Mean nearest-neighbour distance and formation energy for a set of crystals that contain hafnium

This table collects mean nearest-neighbour distance and formation energy for 13 crystals that contain hafnium, each calculated with PBEsol in GPAW.

```
crystal,mean nearest-neighbour distance (Å),formation energy (eV/atom)
HfTiO4 (Pc),1.914,-3.3170
Sr2HfMnO6 (P4/mmm),2.093,-2.8039
HfSi3O8 (Pmmm),1.816,-2.7220
HfSnO4 (P2_12_12),2.034,-2.6202
ZrHf4TiN4 (Pm),2.214,-1.5704
Hf3Si2 (P4/mbm),2.611,-0.8655
HfMo3N4 (P4/mmm),2.127,-0.6479
HfTa2PbSe8 (Cm),2.490,-0.5953
Hf4TiSi5 (Immm),2.610,-0.5630
ZrHfTi2Ge4 (P2/m),2.686,-0.5609
HfW5N6 (P-6m2),2.153,-0.3540
HfW4C5 (P-6m2),2.190,-0.1988
MgHf2Nb (Pmm2),2.957,0.2034
```

Crystals with a larger mean nearest-neighbour distance mostly have a higher formation energy as well. Compare Hf3Si2 with HfW5N6. Hf3Si2 has the larger mean nearest-neighbour distance, 2.611 Å against 2.153 Å, and still its formation energy of −0.8655 eV/atom is lower than the −0.3540 eV/atom of HfW5N6.

Some of these crystals exist only on paper, and calculations like these cannot show which ones can be made.